Below are the Debye temperature and volume per atom of 19 crystals of space group Imm2. They were calculated with Quantum ESPRESSO 7.5, using PBEsol.

```
crystal       elastic Debye temperature (K)  volume per atom (Å³)
AlGa2SbAs2                              311                 24.69
In3SbAsP                                232                 29.18
MgZnAl2Ga2O8                            658                  9.96
Al3BiAs2                                296                 25.51
AlB2P3                                  789                 14.13
AlGa2As2P                               376                 21.89
Ga3SbAsP                                323                 23.61
B3SbAsP                                 650                 14.19
Al3SbAs2                                342                 24.83
MgZnCdO3                                340                 13.15
In3Sb2P                                 219                 31.15
Al2SeS2                                 311                 22.24
B3P2N                                  1197                  9.51
Al3SbAsP                                369                 23.92
Al2GaSb2P                               317                 25.80
Al3AsP2                                 470                 21.21
Al3AsPN                                 507                 17.05
In3AsP2                                 273                 26.25
AlGaInP3                                392                 21.83
```

As a tendency, the volume per atom was smaller for crystals with a higher Debye temperature. Al3SbAs2 and Al2SeS2 did not follow this tendency. Al3SbAs2 had the higher Debye temperature of the two (342 K against 311 K), but its volume per atom of 24.83 Å³ was larger than the 22.24 Å³ of Al2SeS2.

The comparison of Al3AsP2 with MgZnCdO3 gave another exception. Al3AsP2 had the higher Debye temperature, at 470 K against 340 K, and yet its volume per atom was larger, at 21.21 Å³ against 13.15 Å³. At 1197 K, B3P2N showed the highest Debye temperature of the table. In3Sb2P showed the lowest Debye temperature, at 219 K.